## Young's modulus and density of states near the Fermi level of crystals with the rock-salt structure from calculation

For 17 crystals with the rock-salt structure, the Young's modulus and density of states near the Fermi level were calculated with PBE using Quantum ESPRESSO 7.5 and are given below.

```
crystal  Young's modulus (GPa)  DOS within 0.2 eV of the Fermi level (states/eV per atom)
LaSb                     73.72                                                       0.13
YTe                      60.62                                                       0.58
ScSb                     92.29                                                       0.18
TiAs                    159.38                                                       0.79
MnTe                     72.37                                                       0.61
YBi                      77.78                                                       0.15
TiP                     206.86                                                       0.66
ZrC                     394.67                                                       0.15
HfC                     439.32                                                       0.14
VB                      355.79                                                       0.27
ZnTe                     54.61                                                       0.52
CuO                      90.33                                                       0.76
LaBi                     66.37                                                       0.14
MoC                     418.28                                                       0.64
LuS                     116.21                                                       0.42
TiN                     457.97                                                       0.42
GaP                      84.09                                                       0.55
```

A plot of the density of states near the Fermi level against the Young's modulus would show no clear trend for this set.